The table below lists the band gaps of 10 crystals of space group P3m1 that contain selenium, as calculated with HSE06@PBE in GPAW 26.7.0. The calculations use structures that had previously been relaxed with PBE+D3(BJ). The mean atomic mass needs no calculation of this kind, since it follows from the formula alone.

```
crystal      band gap (eV)  mean atomic mass (u)
Ga4SeS3               2.10                 56.76
Al2Ga2Se3S            1.73                 57.80
Al2In2Se3S            1.70                 69.07
ZrSn4Se2S8            1.35                 65.37
Al2Tl2Se3S            1.24                 91.46
GeSn3Se4S4            1.12                 72.74
Pt2Sn2SeS7            1.08                 77.58
W2Mo2TeSe7            1.04                103.33
WTeSe                 0.75                130.14
W2Mo2Te3Se5           0.74                111.44
```

On the whole, the band gap is smaller where the mean atomic mass is higher, though the tendency is not without exceptions. The tendency has exceptions. One is Al2In2Se3S, which has a higher mean atomic mass than ZrSn4Se2S8 (69.07 u against 65.37 u) but a band gap of 1.70 eV, larger than the 1.35 eV of ZrSn4Se2S8. Along Al2Ga2Se3S 1.73 eV, Al2In2Se3S 1.70 eV, Al2Tl2Se3S 1.24 eV, where one element moves down its group while the rest stay the same, the band gap decreases step by step. No crystal in the table exceeds Ga4SeS3 in band gap, which reaches 2.10 eV there, and none falls below W2Mo2Te3Se5, at 0.74 eV. Averaged over the 7 crystals that contain sulfur, the band gap is 1.47 eV. Over the remaining crystals it is 0.84 eV.